For 15 crystals of space group P3m1 that contain selenium, we calculated the shear modulus and maximum zone-centre phonon frequency without LO shift with PET-OMat-S+D3(BJ), using UPET. The results are collected in the table below.

| crystal | shear modulus (GPa) | max. phonon at Γ, no LO shift (cm⁻¹) |
|---|---|---|
| Zr2HfSeS5 | 28.1 | 346 |
| Hg3TeSeS | 12.3 | 258 |
| Be3HgSeS3 | 42.5 | 652 |
| In8Te2Se3S3 | 15.0 | 253 |
| Ga4In4Se5S3 | 16.4 | 303 |
| PtSn2SeS5 | 23.9 | 343 |
| Bi5SbTe7Se2 | 17.7 | 165 |
| Bi3Te2Se | 16.1 | 155 |
| Cd3HgSeS3 | 15.5 | 289 |
| Zn2BeSeS2 | 36.5 | 545 |
| Ge3SeS5 | 20.1 | 406 |
| Sn3SeS5 | 18.8 | 350 |
| Zr3HfSe7S | 28.3 | 317 |
| Al4Se3S | 15.6 | 464 |
| GeSn3Se4S4 | 19.1 | 316 |

Of all entries, Be3HgSeS3 has the highest maximum zone-centre phonon frequency without LO shift (652 cm⁻¹), while Bi3Te2Se has the lowest (155 cm⁻¹). In most cases, the crystal with the higher shear modulus also has the higher maximum zone-centre phonon frequency without LO shift. Against the tendency, the maximum zone-centre phonon frequency without LO shift of Zr3HfSe7S is lower than that of Al4Se3S (317 cm⁻¹ against 464 cm⁻¹), even though Zr3HfSe7S has the higher shear modulus (28.3 GPa against 15.6 GPa). If we take only the 4 crystals that contain tellurium, the mean maximum zone-centre phonon frequency without LO shift is 208 cm⁻¹, compared with 394 cm⁻¹ for the remaining ones.